This table covers 10 films with (001) faces. The columns give surface energy and mean nearest-neighbour distance, calculated with PET-MAD-S 1.6 in UPET.

```
crystal        crystal structure    film  surface energy (J/m²)  mean nearest-neighbour distance (Å)
RhRu(001)                   C2/m   9.2 Å                  2.699                                 2.60
BaS(001)               rock salt  12.9 Å                  0.382                                 3.13
Zr2Ti3N5(001)               C2/m   4.9 Å                  2.208                                 2.05
ReTeS(001)                 F-43m  15.0 Å                  0.594                                 2.46
Fe(001)                      fcc  13.6 Å                  3.616                                 2.35
Al5Co2(001)                 C2/m   5.9 Å                  1.726                                 2.42
CuAu2(001)                  C2/c   6.8 Å                  1.010                                 2.71
PdPtSiGe(001)             P2_1/m  12.2 Å                  1.091                                 2.44
Mo(001)                      bcc   9.5 Å                  3.359                                 2.63
GaCl2(001)                  Pnna   4.7 Å                  0.062                                 2.30
```

The mean nearest-neighbour distance is largest for BaS(001) (3.13 Å) and smallest for Zr2Ti3N5(001) (2.05 Å). Here the mean nearest-neighbour distance says little about the surface energy. No clear trend is seen.